### Calculated effective electron mass and minimum direct gap for crystals that contain germanium

For 11 crystals that contain germanium, effective electron mass and minimum direct gap were calculated with GLLB-SC in GPAW, and the table gives the results. The structures used here had been relaxed with rVV10.

| crystal | structure | electron mass (mₑ) | minimum direct gap (eV) |
|---|---|---|---|
| CdGe2Br6 | P-3m1 | 0.420 | 3.72 |
| Ge3SnI8 | R-3m | 0.359 | 2.85 |
| Sc2Ge2S5 | P-3m1 | 0.411 | 1.73 |
| Sc2Ge2Se5 | P-3m1 | 0.279 | 1.42 |
| Sc2Ge2Te5 | P-3m1 | 0.531 | 1.32 |
| GeSnBi4S8 | C2/m | 0.262 | 1.32 |
| Ge2TeSe | Pmc2_1 | 0.219 | 1.06 |
| Ge3SnTeSe3 | Pm | 0.296 | 0.92 |
| Ge4Sn4Te9S3 | P1 | 0.323 | 0.81 |
| GeSnBi4Se8 | C2/m | 0.175 | 0.79 |
| GeBi3SbTe7 | P3m1 | 0.138 | 0.73 |

- As a rule, though not in every case, the crystals with a larger effective electron mass also have a larger minimum direct gap.
- Sc2Ge2Te5 and Ge3SnI8 go against this tendency. The effective electron mass of Sc2Ge2Te5 is 0.531 mₑ and that of Ge3SnI8 is 0.359 mₑ, but the minimum direct gap of Sc2Ge2Te5, 1.32 eV, is smaller than that of Ge3SnI8, 2.85 eV.
- For Sc2Ge2S5 0.411 mₑ, Sc2Ge2Se5 0.279 mₑ, Sc2Ge2Te5 0.531 mₑ, which differ only in one element from the same group, the effective electron mass follows no single direction.
- Effective electron mass ranges from 0.138 mₑ for GeBi3SbTe7 to 0.531 mₑ for Sc2Ge2Te5.
- Mean effective electron mass: 0.192 mₑ for the 3 crystals that contain bismuth, 0.355 mₑ for the others.